# Mean nearest-neighbour distance and maximum zone-centre phonon frequency without LO shift of crystals that contain oxygen

Calculated values (PBEsol, the unnamed code) of the mean nearest-neighbour distance and maximum zone-centre phonon frequency without LO shift are listed for 10 crystals that contain oxygen.

| crystal | mean nearest-neighbour distance (Å) | max. phonon at Γ, no LO shift (cm⁻¹) |
|---|---|---|
| SiO2 (Fd-3m) | 1.6086 | 1184 |
| Hf2WSiO8 (I-4m2) | 1.8174 | 931 |
| Ti3GeO8 (Cmmm) | 1.9194 | 796 |
| Hf3GeO8 (Cmmm) | 1.9832 | 795 |
| BaSrZrPbO6 (Pmmm) | 2.2505 | 753 |
| ScGaCu2O4 (P-3m1) | 1.8793 | 743 |
| TaIrO4 (Cmmm) | 1.9994 | 738 |
| SrTi2PbO6 (Pmm2) | 2.0214 | 718 |
| Ca2Ir2O5 (Pbam) | 2.0464 | 670 |
| Zn3CdO4 (Pmm2) | 1.9938 | 526 |

Maximum zone-centre phonon frequency without LO shift: maximum 1184 cm⁻¹ (SiO2), minimum 526 cm⁻¹ (Zn3CdO4). In most cases, the crystal with the higher maximum zone-centre phonon frequency without LO shift has the smaller mean nearest-neighbour distance. This does not hold for BaSrZrPbO6 and Zn3CdO4. The maximum zone-centre phonon frequency without LO shift of BaSrZrPbO6, 753 cm⁻¹, exceeds the 526 cm⁻¹ of Zn3CdO4, but the mean nearest-neighbour distance of BaSrZrPbO6 is larger: 2.2505 Å against 1.9938 Å.